**Point defects in crystals that contain oxygen: maximum atomic spin moment and gap between filled and empty levels**

What follows is a table of maximum atomic spin moment and gap between filled and empty levels for 9 point defects in crystals that contain oxygen, computed with revTPSS in VASP 6.6.1. For the structures themselves, a prior relaxation with PBEsol was used.

| crystal | crystal structure | defect | max. spin moment of an atom (μB) | gap between filled and empty levels (eV) |
|---|---|---|---|---|
| SrAs2O6 | P-31m | Si-doped, cell of 27 atoms | 0.109 | 0.000 |
| TaAlO4 | P2/c | Mo-doped, cell of 24 atoms | 0.787 | 0.340 |
| Sc2AlGaO6 | R3 | Sc vacancy (site 2 of 2), cell of 39 atoms | 0.373 | 0.000 |
| Na2CO3 | C2/m | 25% B | 0.252 | 0.000 |
| LaYTa2O8 | P2 | Ta interstitial, cell of 25 atoms | 0.363 | 0.095 |
| LiNbO3 | R-3 | Hf-doped, cell of 40 atoms | 0.076 | 0.000 |
| Li3MnO2F2 | Cmmm | Pt-doped, cell of 32 atoms | 3.499 | 0.317 |
| Si2GeO6 | C2 | Ge vacancy, cell of 35 atoms | 0.742 | 0.377 |
| ZrHfGe2O8 | I-4 | P-doped, cell of 24 atoms | 0.123 | 0.133 |

Mostly, the crystals with a larger gap between filled and empty levels also show a larger maximum atomic spin moment. Compare P-doped ZrHfGe2O8 with the Sc vacancy in Sc2AlGaO6: P-doped ZrHfGe2O8 has the larger gap between filled and empty levels, 0.133 eV against 0.000 eV, while its maximum atomic spin moment of 0.123 μB is smaller than the 0.373 μB of the Sc vacancy in Sc2AlGaO6. There is also a mismatch between the Ge vacancy in Si2GeO6 and Pt-doped Li3MnO2F2. With 0.377 eV, the Ge vacancy in Si2GeO6 has a larger gap between filled and empty levels than Pt-doped Li3MnO2F2 at 0.317 eV, and still the maximum atomic spin moment of the Ge vacancy in Si2GeO6, 0.742 μB, is smaller than the 3.499 μB found for Pt-doped Li3MnO2F2.